# Crystals of space group Cmmm and their volume per atom, density of states near the Fermi level and density

We calculated the volume per atom, density of states near the Fermi level and density of 9 crystals of space group Cmmm. The method was PBE. The calculations ran in Quantum ESPRESSO 7.5. The mean atomic mass comes from the formula alone. No calculation was needed for it. With PBE, calculated volumes usually come out slightly above measured values. As a result, densities come out slightly low.

```
crystal  mean atomic mass (u)  volume per atom (Å³)  DOS within 0.2 eV of the Fermi level (states/eV per atom)  density (g/cm³)
TiVO4                   27.13                  10.3                                                       0.49            4.361
LaAl2Co                 62.95                  20.4                                                       0.95            5.136
HfMo3N4                 65.30                  10.5                                                       0.68           10.287
HfSnS4                  70.91                  23.5                                                       0.08            5.016
IrSO                    80.09                  14.0                                                       0.57            9.503
Ag3Pd                  107.51                  17.1                                                       0.32           10.448
TaNb                   136.93                  18.2                                                       1.43           12.493
NbW2                   153.53                  16.7                                                       0.45           15.276
W5Mo                   169.19                  16.1                                                       0.50           17.492
```

In this table the volume per atom and the mean atomic mass show no clear relation. The largest volume per atom in the table belongs to HfSnS4, at 23.5 Å³. The smallest belongs to TiVO4, at 10.3 Å³.